Here we report calculated maximum gap near the Fermi level and defect formation energy for 6 point defects in crystals that contain indium. All values come from PBE calculations run in CP2K.

```
crystal   crystal structure                                             defect  max. gap near the Fermi level (eV)  defect formation energy (eV)
Sc2InN3              I4/mmm                In-on-Sc antisite, cell of 30 atoms                                 0.9                         4.642
In2AsP                P-4m2                 P-on-In antisite, cell of 32 atoms                                 0.2                         2.018
CrInH2O4                 Pm                       In vacancy, cell of 31 atoms                                 1.0                         3.717
Al3InO6                  R3                  Li interstitial, cell of 41 atoms                                 3.3                         0.856
GaInS2                    –  S vacancy (next to 3 Ga), sheet, cell of 35 atoms                                 0.8                         3.021
Ga5InP6                  Cm         Ga vacancy (site 4 of 5), cell of 23 atoms                                 0.8                         3.974
```

The defect formation energy and the maximum gap near the Fermi level vary largely independently of each other across the table. The defect formation energy ranges from 0.856 eV for the Li interstitial in Al3InO6 to 4.642 eV for the In-on-Sc antisite in Sc2InN3. All defects are neutral, and their energies refer to atoms exchanged with the pure elements.